## Computed densities of states near the Fermi level across crystals that contain vanadium

Below are the densities of states near the Fermi level for 9 crystals that contain vanadium, calculated with r2SCAN as implemented in GPAW. These calculations start from structures that had already been relaxed with PBEsol. The mean atomic mass given in the table is derived from the formula alone.

| crystal | structure | DOS within 0.2 eV of the Fermi level (states/eV per atom) | mean atomic mass (u) |
|---|---|---|---|
| VPbH8 | Amm2 | 0.2 | 26.6 |
| V3Si4As2 | C222 | 0.4 | 46.1 |
| HfTaV2Si4 | Pmmm | 0.5 | 71.7 |
| HfTiV2Si4 | Pmmm | 0.5 | 55.1 |
| V2AlC | P6_3/mmc | 0.5 | 35.2 |
| V2SiGe | Pmmm | 0.6 | 50.6 |
| Nb2VW3 | Cmmm | 0.7 | 131.4 |
| V4Ru4N | Imm2 | 0.8 | 69.1 |
| TaVRu2 | P4/mmm | 0.9 | 108.5 |

As a rough rule in this table, the density of states near the Fermi level is higher for crystals whose mean atomic mass is higher, although not every pair follows it. This does not hold for HfTaV2Si4 and V2SiGe: the mean atomic mass of HfTaV2Si4 is higher (71.7 u compared with 50.6 u), but its density of states near the Fermi level is lower, 0.5 states/eV per atom against 0.6 states/eV per atom. Of all the entries, TaVRu2 shows the highest density of states near the Fermi level (0.9 states/eV per atom) and VPbH8 the lowest (0.2 states/eV per atom).